## Calculated c-axis Drude plasma energy, density of states near the Fermi level and phonon-limited resistivity at 300 K for elemental crystals

The table lists c-axis Drude plasma energy, density of states near the Fermi level and phonon-limited resistivity at 300 K for 11 elemental crystals, calculated with PBEsol in the unnamed code.

\begin{tabular}{lrrrr}
\hline
crystal & structure & c-axis Drude plasma energy (eV) & DOS within 0.2 eV of the Fermi level (states/eV per atom) & resistivity from phonons at 300 K (μΩ cm) \\
\hline
Y & R-3m & 3.41 & 1.533 & 56 \\
Pt & R-3m & 6.35 & 1.829 & 15 \\
Pd & R-3m & 4.86 & 2.242 & 14 \\
Sn & I4\_1/amd & 8.55 & 0.468 & 10 \\
Ca & hcp & 3.76 & 1.243 & 9 \\
Rh & hcp & 9.46 & 1.604 & 8 \\
Rh & P6\_3/mmc & 8.41 & 1.445 & 7 \\
K & hcp & 4.22 & 0.746 & 5 \\
Na & hcp & 6.04 & 0.467 & 3 \\
Au & R-3m & 8.62 & 0.291 & 3 \\
Au & I4/mmm & 8.90 & 0.283 & 2 \\
\hline
\end{tabular}

The phonon-limited resistivity at 300 K spans 2 μΩ cm (Au (I4/mmm)) to 56 μΩ cm (Y). In most cases a higher phonon-limited resistivity at 300 K comes with a higher density of states near the Fermi level. Sn and Rh (P6_3/mmc) run against this: Sn has the higher phonon-limited resistivity at 300 K (10 μΩ cm against 7 μΩ cm), yet its density of states near the Fermi level is lower, 0.468 states/eV per atom against 1.445 states/eV per atom.